# Volume per atom and density computed for a set of crystals that contain phosphorus

The volume per atom and density given here for 20 crystals that contain phosphorus are results of MACE-MPA-0+D3(BJ) calculations run in MACE. The mean atomic mass follows from the chemical formula alone.

| crystal | structure | volume per atom (Å³) | density (g/cm³) | mean atomic mass (u) |
|---|---|---|---|---|
| P3N5 | Imm2 | 9.2 | 3.690 | 20.4 |
| NbPO4 | Cmmm | 10.0 | 5.175 | 31.3 |
| AlGa2P2N | P3m1 | 17.0 | 3.948 | 40.4 |
| Ga4As2PN | I-4 | 18.7 | 5.248 | 59.2 |
| In2PN | Pmc2_1 | 19.9 | 5.741 | 68.7 |
| Al3GaP4 | P-43m | 20.2 | 2.824 | 34.3 |
| Ga3AsP2 | Imm2 | 21.1 | 4.546 | 57.7 |
| Al2AsP | P3m1 | 21.4 | 3.102 | 40.0 |
| Al2GaInP4 | Pmm2 | 21.5 | 3.491 | 45.3 |
| Al3As2P | P3m1 | 21.8 | 3.320 | 43.6 |
| Na3P | P6_3/mmc | 22.2 | 1.871 | 25.0 |
| Ga4InAs2P3 | R3m | 22.3 | 4.731 | 63.6 |
| Ga2In2AsP3 | R3m | 23.7 | 4.707 | 67.1 |
| Al3In3SbAs2P3 | Cm | 25.1 | 4.362 | 65.8 |
| CaMgPI | R3m | 25.7 | 3.592 | 55.6 |
| GePbP2 | R3m | 26.1 | 5.436 | 85.4 |
| MgZnPI | P3m1 | 26.4 | 3.888 | 61.9 |
| BaNaP | P-62m | 27.4 | 3.867 | 63.8 |
| LuNbP2I2 | Pm | 28.0 | 5.775 | 97.3 |
| In6SbAs2P3 | P31m | 28.1 | 5.196 | 87.8 |

Among these crystals, the volume per atom is largest for In6SbAs2P3 (28.1 Å³) and smallest for P3N5 (9.2 Å³). In general, the mean atomic mass is higher where the volume per atom is larger.

Compared with In2PN, CaMgPI goes against the tendency. Its volume per atom is larger (25.7 Å³ against 19.9 Å³), but its mean atomic mass is lower (55.6 u against 68.7 u). The volume per atom is almost equal for In2PN and Al3GaP4, at 19.9 Å³ and 20.2 Å³. Their mean atomic masses differ clearly, at 68.7 u and 34.3 u.